The table below lists the Young's modulus, longitudinal speed of sound, elastic constant C11 and elastic constant C12 of 16 crystals of three elements, all of which I calculated with MACE-MPA-0 in MACE 0.3.16.

| crystal | Young's modulus (GPa) | longitudinal speed of sound (km/s) | C11 (GPa) | C12 (GPa) |
|---|---|---|---|---|
| LiInGe (half-Heusler) | 56 | 3.8 | 67.58 | 31 |
| LiTbSn (half-Heusler) | 77 | 3.7 | 84.32 | 26 |
| MgNi2Ge (Heusler) | 88 | 4.9 | 142.49 | 113 |
| TiNb2Ru3 (P4/mmm) | 177 | 5.6 | 340.36 | 127 |
| Fe2Co2Pt (R3m) | 182 | 5.0 | 335.63 | 146 |
| Nb2Cd2O7 (Fd-3m) | 189 | 6.5 | 245.53 | 106 |
| CdNiO2 (R-3m) | 210 | 6.2 | 277.28 | 114 |
| ScTaO4 (I4_1md) | 227 | 6.8 | 391.32 | 25 |
| KNbO3 (cubic perovskite) | 251 | 8.1 | 336.60 | 70 |
| MnCo2Si (Heusler) | 267 | 6.6 | 269.10 | 157 |
| Al2FeCo (Heusler) | 296 | 7.5 | 297.63 | 120 |
| Ti2Co3Ir3 (R-3m) | 301 | 5.4 | 424.78 | 160 |
| TiMoN2 (R-3m) | 301 | 7.7 | 445.13 | 195 |
| Zr3MoN4 (P-6m2) | 310 | 7.2 | 414.27 | 146 |
| Al3GaO6 (R3) | 324 | 9.4 | 424.24 | 159 |
| Zr3Hf2N5 (I4/mmm) | 327 | 6.7 | 420.59 | 217 |

The highest longitudinal speed of sound in the table belongs to Al3GaO6 (9.4 km/s), the lowest to LiTbSn (3.7 km/s). A higher longitudinal speed of sound mostly goes with a higher Young's modulus in this table. Compare KNbO3 and Zr3Hf2N5. Although the longitudinal speed of sound of KNbO3 (8.1 km/s) is higher than that of Zr3Hf2N5 (6.7 km/s), the Young's modulus of KNbO3 (251 GPa) is lower than that of Zr3Hf2N5 (327 GPa). Among the crystals that contain oxygen, 5 in all, the longitudinal speed of sound averages 7.4 km/s. The remaining crystals average 5.8 km/s.